Below you will find 8 point defects in crystals that contain scandium with their distance to the site's neighbours and change in volume per atom, all of them computed with PBE in VASP.

| crystal | crystal structure | defect | mean distance to neighbours (Å) | change in volume (%) |
|---|---|---|---|---|
| ScBiO3 | R3c | Fe-doped, cell of 30 atoms | 2.098 | -1.293 |
| CaSc2SnO6 | R3 | Y-doped, cell of 40 atoms | 2.264 | 1.556 |
| Sc5AlN6 | C2/m | 16.7% C | 2.264 | 2.031 |
| YScIn2N4 | Cm | 25% Pb | 2.486 | 3.405 |
| YScAlN3 | P3m1 | S-doped, cell of 24 atoms | 2.475 | 3.918 |
| Sc3Al2N5 | R-3m | Ge-doped, cell of 40 atoms | 2.103 | 0.273 |
| ScN | rock salt | 3.7% Ti | 2.170 | -0.868 |
| YScInN3 | Imm2 | Si-doped, −1% biaxial strain in the (100) plane, cell of 30 atoms | 2.107 | -0.251 |

As a rule, a larger distance to the site's neighbours goes with a larger change in volume per atom in this table, with some exceptions. This does not hold for ScN with 3.7% Ti and Ge-doped Sc3Al2N5. Although ScN with 3.7% Ti has a larger distance to the site's neighbours, 2.170 Å against 2.103 Å, its change in volume per atom of -0.868 % is smaller than the 0.273 % of Ge-doped Sc3Al2N5.